## Mean nearest-neighbour distance and formation energy for a set of crystals of two elements

The table lists the mean nearest-neighbour distance and formation energy of 17 crystals of two elements, as calculated with LDA in SIESTA.

| crystal | structure | mean nearest-neighbour distance (Å) | formation energy (eV/atom) |
|---|---|---|---|
| SrCl2 | fluorite | 2.937 | −3.0313 |
| ScSb | rock salt | 2.879 | −1.0285 |
| SiSn7 | I-42m | 2.861 | 0.0634 |
| TiPt | R-3m | 2.725 | −0.6123 |
| HfIr2 | cubic Laves | 2.718 | −0.6880 |
| W6Mo | C2/m | 2.715 | −0.0014 |
| AgW | Cmmm | 2.643 | 0.6054 |
| MgSe | P6_3mc | 2.564 | −1.2731 |
| NbS | rock salt | 2.487 | −0.8942 |
| Co2Ir | CdI2 type | 2.445 | 0.0976 |
| PbS2 | I4/mcm | 2.413 | −0.5048 |
| Al2S3 | R-3c | 2.360 | −1.3084 |
| VS2 | CdI2 type | 2.317 | −1.1502 |
| Nb2C | CdI2 type | 2.175 | −0.5563 |
| HfN | wurtzite | 2.079 | −1.8553 |
| BN | rock salt | 1.735 | −0.1565 |
| AlH3 | R-3c | 1.732 | −0.1825 |

No clear relation between the mean nearest-neighbour distance and the formation energy is apparent in this table.